# Crystals of space group R3: band gap and net spin moment per atom

Calculations with PBEsol, run in CP2K 2026.2, supplied the band gap and net spin moment per atom of the 7 crystals of space group R3 collected in the table below. Before these calculations, the crystal structures had been relaxed with a different method, PBE. The mean atomic mass shown alongside follows from the formula alone and is not a calculated result.

| crystal | mean atomic mass (u) | band gap (eV) | net moment per atom (μB) |
|---|---|---|---|
| AlRuBi2O6 | 64.2 | 0.0 | 0.1 |
| Sc2MnBiO6 | 45.0 | 0.0 | 0.4 |
| La2TiBiO6 | 63.1 | 0.0 | 0.0 |
| Ta3CoW2Mo3 | 139.7 | 0.0 | 0.2 |
| Cr3FeO6 | 30.8 | 0.4 | 0.2 |
| GaFe3O6 | 33.3 | 0.7 | 0.5 |
| Sc2FeBiO6 | 45.1 | 1.0 | 0.5 |

As a rule, crystals with a larger band gap here also have a larger net spin moment per atom, though the pattern is not without exceptions. The comparison between Cr3FeO6 and Sc2MnBiO6 breaks the pattern. The band gap is 0.4 eV for Cr3FeO6 and 0.0 eV for Sc2MnBiO6, but the net spin moment per atom of Cr3FeO6, 0.2 μB, is smaller than the 0.4 μB found for Sc2MnBiO6. Averaged over the 3 crystals that contain iron, the net spin moment per atom comes to 0.4 μB. The remaining crystals average 0.2 μB.